The values of band gap, surface energy and work function in the table come from PBEsol calculations in VASP on 12 films that contain iodine.

\begin{tabular}{lrrrrr}
\hline
crystal & crystal structure & film & band gap (eV) & surface energy (J/m²) & work function (eV) \\
\hline
La2Ni2I(11-20) & P-6m2 & 8.1 Å & 0.0 & 1.016 & 3.09 \\
Y3Si2I(11-20) & P-3m1 & 6.2 Å & 0.0 & 1.285 & 3.53 \\
FeBiI(100) & Pmn2\_1 & 9.3 Å & 0.0 & 0.529 & 4.16 \\
Fe2AsI(11-20) & P-6m2 & 7.5 Å & 0.0 & 0.578 & 4.27 \\
CoNiSbI(11-20) & P3m1 & 3.9 Å & 0.0 & 0.425 & 4.30 \\
Co2AsI(11-20) & P-6m2 & 10.8 Å & 0.0 & 0.595 & 4.58 \\
ScCu2IN2(11-20) & P-6m2 & 4.8 Å & 0.0 & 0.715 & 4.65 \\
CuTe2I(100) & P2\_1/c & 7.9 Å & 0.0 & 0.572 & 4.76 \\
Cd2As3I(001) & C2/c & 15.6 Å & 0.0 & 0.577 & 4.84 \\
YTi2S4I(101) & P4/mmm & 8.3 Å & 0.0 & 0.119 & 4.85 \\
Cu2IN(100) & C2 & 9.4 Å & 0.0 & 0.343 & 5.50 \\
Cs2GeI6(111) & Fm-3m & 6.5 Å & 0.0 & 0.070 & 5.55 \\
\hline
\end{tabular}

A higher surface energy tends to go with a smaller work function in this set. An exception is ScCu2IN2(11-20), whose surface energy of 0.715 J/m² is higher than that of FeBiI(100) (0.529 J/m²), while its work function, 4.65 eV, is larger than that of FeBiI(100), 4.16 eV. Y3Si2I(11-20) shows the highest surface energy in the table (1.285 J/m²), while Cs2GeI6(111) shows the lowest (0.070 J/m²).